**Minimum direct gaps of crystals of three elements**

The table holds 11 crystals of three elements. It lists their minimum direct gaps. GPAW was used to compute these with revPBE. The structures used here come from a relaxation with PBE. The mean atomic mass does not come from the calculations. The formula fixes it.

| crystal | minimum direct gap (eV) | mean atomic mass (u) |
|---|---|---|
| ZrSiO4 (I4_1/amd) | 4.81 | 31 |
| K2BrCl (P4/mmm) | 4.48 | 48 |
| TiSi2O6 (C2) | 4.25 | 22 |
| Na2BrCl (P4/mmm) | 3.62 | 40 |
| ZrTiO4 (I4_1/amd) | 3.42 | 34 |
| Mg3Se2S (P3m1) | 2.63 | 44 |
| ZrTiO4 (Cmmm) | 2.26 | 34 |
| ZrTiO4 (Pmn2_1) | 2.23 | 34 |
| Li6Hf2Se7 (C2/c) | 1.60 | 63 |
| BiSbSe3 (Cc) | 1.05 | 114 |
| InAlSb2 (R3m) | 0.27 | 96 |

The minimum direct gap mostly falls as the mean atomic mass grows. A few crystals may break this pattern. K2BrCl and ZrTiO4 (Cmmm) go against this tendency. K2BrCl has the higher mean atomic mass, 48 u against 34 u. Yet its minimum direct gap is larger, 4.48 eV against 2.26 eV. The minimum direct gap ranges from 0.27 eV to 4.81 eV. The low end is InAlSb2. The high end is ZrSiO4.